**Results for crystals of space group C2/c: mean nearest-neighbour distance and formation energy**

Calculations with MACE-MPA-0 in MACE 0.3.16 gave the mean nearest-neighbour distance and formation energy of 16 crystals of space group C2/c. These values are collected in the table. The mean atomic mass comes from the formula alone. No calculation is needed for it.

```
crystal,mean atomic mass (u),mean nearest-neighbour distance (Å),formation energy (eV/atom)
MgSiO3,20,1.7113,-2.97
ScAlO3,24,1.9206,-3.32
ScNbO4,34,1.9548,-3.14
MgRuO3,35,1.9639,-1.69
TiNbVN3,39,2.0800,-1.25
Li2HfO3,40,2.0768,-2.96
YNbO4,41,1.9803,-3.27
CuAg2O3,55,1.9974,-0.39
FeCo3,58,2.4748,0.03
Cr2Br5,72,2.5326,-0.75
Ni2Pd,75,2.5464,0.04
PdAs2,85,2.4537,-0.28
AgBiO2,87,2.2595,-0.87
LaNbSe4,91,2.6089,-1.15
NiPd3,94,2.6609,0.03
GeSn3,107,2.9028,0.09
```

The mean nearest-neighbour distance ranges from 1.7113 Å for MgSiO3 to 2.9028 Å for GeSn3. Crystals with a larger mean nearest-neighbour distance mostly have a higher mean atomic mass as well. Cr2Br5 is an exception. Its mean nearest-neighbour distance is larger than that of AgBiO2, 2.5326 Å against 2.2595 Å. Yet its mean atomic mass is lower, 72 u against 87 u.